### Density of states near the Fermi level and distance to the site's neighbours calculated for gallium-doped crystals

Using VASP 6.6.1 with PBEsol, we calculated the density of states near the Fermi level and distance to the site's neighbours of 10 gallium-doped crystals. The table summarizes the values.

| crystal | crystal structure | defect | DOS within 0.4 eV of the Fermi level (states/eV per atom) | mean distance to neighbours (Å) |
|---|---|---|---|---|
| CrO2 | P4_2/mnm | Ga-doped, cell of 24 atoms | 0.368 | 1.9549 |
| IrO2 | P4_2/mnm | Ga-doped, cell of 24 atoms | 0.450 | 1.9719 |
| Cr2AlB2 | Cmmm | Ga-doped, +1% biaxial strain in the (100) plane, cell of 25 atoms | 0.539 | 2.3030 |
| Ge3Sn | P3m1 | Ga-doped, cell of 36 atoms | 0.135 | 2.5388 |
| HfTi3Si8 | Amm2 | Ga-doped, cell of 36 atoms | 0.266 | 2.5397 |
| Pd2SiGe | P4mm | Ga-doped, cell of 32 atoms | 0.214 | 2.5695 |
| Ru2SiGe | P4/mmm | Ga-doped, cell of 32 atoms | 0.195 | 2.6041 |
| Si | I4_1/amd | Ga-doped, cell of 32 atoms | 0.370 | 2.6067 |
| PtTe | R-3m | Ga-doped, cell of 28 atoms | 0.462 | 2.7029 |
| Zr2Si | I4/mcm | Ga-doped, cell of 24 atoms | 0.619 | 2.7910 |

The density of states near the Fermi level ranges from 0.135 states/eV per atom for Ga-doped Ge3Sn to 0.619 states/eV per atom for Ga-doped Zr2Si. The distance to the site's neighbours does not follow the density of states near the Fermi level in any clear way across this set. Two crystals with nearly equal density of states near the Fermi level are Ga-doped CrO2 (0.368 states/eV per atom) and Ga-doped Si (0.370 states/eV per atom). Their distance to the site's neighbours still differs clearly: 1.9549 Å for Ga-doped CrO2, 2.6067 Å for Ga-doped Si.